## Crystals that contain chromium: degree of spin polarisation near the Fermi level, density of states near the Fermi level and mean nearest-neighbour distance

The degree of spin polarisation near the Fermi level, density of states near the Fermi level and mean nearest-neighbour distance below were calculated for 17 crystals that contain chromium with PBEsol, using VASP 6.6.1.

\begin{tabular}{lrrrr}
\hline
crystal & structure & degree of spin polarisation (\%) & DOS within 0.2 eV of the Fermi level (states/eV per atom) & mean nearest-neighbour distance (Å) \\
\hline
HfTiCrN3 & P3m1 & 1.1 & 0.369 & 2.107 \\
NbCrMo2N4 & P2/m & 4.7 & 0.537 & 2.114 \\
CrSiPb & C2 & 13.9 & 0.753 & 2.569 \\
CrW3CN3 & Pm & 13.9 & 0.519 & 2.112 \\
HfCrN2 & P3m1 & 15.1 & 0.587 & 1.977 \\
Cr2CdSiO6 & P-3m1 & 16.1 & 0.426 & 1.869 \\
Zn2CrGe2 & Imm2 & 26.3 & 0.357 & 2.430 \\
CrGe & P2\_13 & 29.0 & 0.974 & 2.379 \\
CrMo2CN2 & Imm2 & 29.4 & 0.551 & 2.062 \\
CrFeCu4Ge2 & R-3m & 31.1 & 0.666 & 2.509 \\
CrWN2 & R-3m & 31.7 & 0.543 & 2.080 \\
CrMoN2 & R-3m & 38.2 & 0.642 & 2.070 \\
HfCrAlN3 & I4mm & 40.1 & 0.173 & 2.031 \\
ZrTi2CrC4 & C2/m & 41.8 & 0.443 & 2.134 \\
VCr5Co4 & P4/mmm & 53.9 & 0.929 & 2.439 \\
CrAgTe2 & R3m & 74.7 & 0.192 & 2.695 \\
CrPbO3 & cubic perovskite & 99.0 & 0.587 & 2.073 \\
\hline
\end{tabular}

Of all entries, CrPbO3 has the highest degree of spin polarisation near the Fermi level (99.0 %) and HfTiCrN3 the lowest (1.1 %). Mean nearest-neighbour distance and degree of spin polarisation near the Fermi level are not clearly related in these data. Mean nearest-neighbour distance barely separates CrMoN2 from CrPbO3 (2.070 Å, 2.073 Å). Degree of spin polarisation near the Fermi level does: 38.2 % against 99.0 %.